# Cadmium-doped crystals: substitution energy, distance to the site's neighbours and change in volume per atom

Calculations with PET-OMAD-S in UPET 0.3.1 gave substitution energy, distance to the site's neighbours and change in volume per atom for 8 cadmium-doped crystals, as tabulated below.

```
crystal   crystal structure                      defect  substitution energy (eV)  mean distance to neighbours (Å)  change in volume (%)
NaAu2           cubic Laves  Cd-doped, cell of 24 atoms                      0.67                             3.24                −0.615
LuInAu2             Heusler  Cd-doped, cell of 32 atoms                      0.15                             2.94                −0.226
AlGaMo6                Pm-3  Cd-doped, cell of 32 atoms                      2.08                             2.80                 0.954
AlCuTe2               I-42d  Cd-doped, cell of 32 atoms                      0.34                             2.77                 0.939
AlGa2Sb3               P3m1  Cd-doped, cell of 36 atoms                      0.62                             2.76                 0.759
Mg2Pt          antifluorite  Cd-doped, cell of 24 atoms                      0.46                             2.73                 0.345
AlGaSbAs                 Cm  Cd-doped, cell of 32 atoms                      0.61                             2.67                 0.957
Al2Pt          antifluorite  Cd-doped, cell of 24 atoms                      1.32                             2.66                 1.540
```

Change in volume per atom and distance to the site's neighbours tend to move in opposite directions: where change in volume per atom is larger, distance to the site's neighbours is usually smaller. Cd-doped AlGaMo6 and Cd-doped Mg2Pt run against this tendency. Cd-doped AlGaMo6 has the larger change in volume per atom, 0.954 % against 0.345 %, yet its distance to the site's neighbours is larger: 2.80 Å against 2.73 Å. The 5 crystals that contain aluminium have a mean distance to the site's neighbours of 2.73 Å. The others average 2.97 Å. All defects are neutral, and the energies refer to exchange of atoms with the pure elements.